**Crystals of space group R-3m, minimum direct gap and volume per atom**

Listed below are the minimum direct gap and volume per atom of 10 crystals of space group R-3m, as calculated with PBE in CP2K.

| crystal | minimum direct gap (eV) | volume per atom (Å³) |
|---|---|---|
| Li4PCl | 0.76 | 18.7 |
| Ag2BrCl | 0.77 | 23.9 |
| NaSbN2 | 1.21 | 13.4 |
| Hf2Ti3O10 | 1.60 | 9.9 |
| YGaN2 | 1.62 | 12.3 |
| Ca2AsI | 2.07 | 31.7 |
| CuScO2 | 2.12 | 13.1 |
| Zr3SiO8 | 3.30 | 10.8 |
| Cs2IF | 3.53 | 42.8 |
| GaAl3N4 | 3.59 | 8.8 |

Of all crystals here, Li4PCl comes out with the smallest minimum direct gap, 0.76 eV. At the other end is GaAl3N4, with 3.59 eV. If you sort the crystals by volume per atom, the minimum direct gap does not rise or fall in any clear pattern.

PBE usually gives volumes slightly larger than measured, and so densities slightly too low.